Below we give the density and volume per atom for 17 crystals of space group Fmmm, as calculated with LDA in SIESTA 5.4.2. Unlike the other columns, the mean atomic mass is not a calculated result. It follows from the formula alone.

```
crystal	mean atomic mass (u)	density (g/cm³)	volume per atom (Å³)
AgSnPb	144.59	10.1	23.716
Ta2W	181.91	18.4	16.445
WMo2	125.25	13.6	15.274
W3Mo2	148.68	16.1	15.349
TaW2	182.88	19.1	15.924
Zr2CN	52.12	7.1	12.137
Pd2SeO	76.95	8.0	15.926
TaNbSi	100.65	10.7	15.580
GaTlTeSe	120.17	7.4	27.069
HfTaSi	129.17	13.1	16.343
CdSnPb	146.11	9.3	25.986
Bi	208.98	10.8	32.259
Ga	69.72	6.5	17.938
Sn	118.71	7.5	26.380
W2Mo	154.54	16.7	15.377
MgSnPb	116.74	7.6	25.500
In3Sn2	116.38	7.6	25.593
```

The density and the mean atomic mass follow a common trend: where the density is higher, the mean atomic mass is usually higher too. The trend does not hold for Pd2SeO and GaTlTeSe. Although the density of Pd2SeO is higher (8.0 g/cm³ against 7.4 g/cm³), its mean atomic mass is lower (76.95 u against 120.17 u). Although the atoms of GaTlTeSe are heavier, GaTlTeSe is the less dense of the two because they take up more room: its volume per atom is 27.069 Å³, against 15.926 Å³ for Pd2SeO. Density is the mean atomic mass divided by the volume per atom. We split the table into the 5 crystals that contain tungsten and the others. Their mean density is 16.8 g/cm³ and 8.8 g/cm³, respectively.